## Computed band gaps of crystals that contain oxygen

The table lists band gaps for 8 crystals that contain oxygen, calculated at the PBEsol0 level with the unnamed code. Before these calculations, all structures had been relaxed with PBEsol. The formula alone fixes the mean atomic mass, so this column is not a computed result.

| crystal | band gap (eV) | mean atomic mass (u) |
|---|---|---|
| Sc2SeO2 (I4/mmm) | 2.6 | 40.2 |
| NbGaO4 (I-4m2) | 3.9 | 37.8 |
| GaFeO3 (R32) | 4.5 | 34.7 |
| HfTiPb2O6 (Fm-3m) | 4.7 | 73.7 |
| Sr2ZrTiO6 (Amm2) | 5.1 | 41.0 |
| Sr2TiSnO6 (I4/m) | 5.5 | 43.8 |
| ZrHf2TiO8 (I-4) | 5.8 | 52.0 |
| BaAlBO3F2 (P-62c) | 9.0 | 32.6 |

The band gap of BaAlBO3F2, 9.0 eV, is the largest band gap listed, while that of Sc2SeO2, 2.6 eV, is the smallest band gap. Sorting by band gap does not bring the mean atomic masses into any clear order.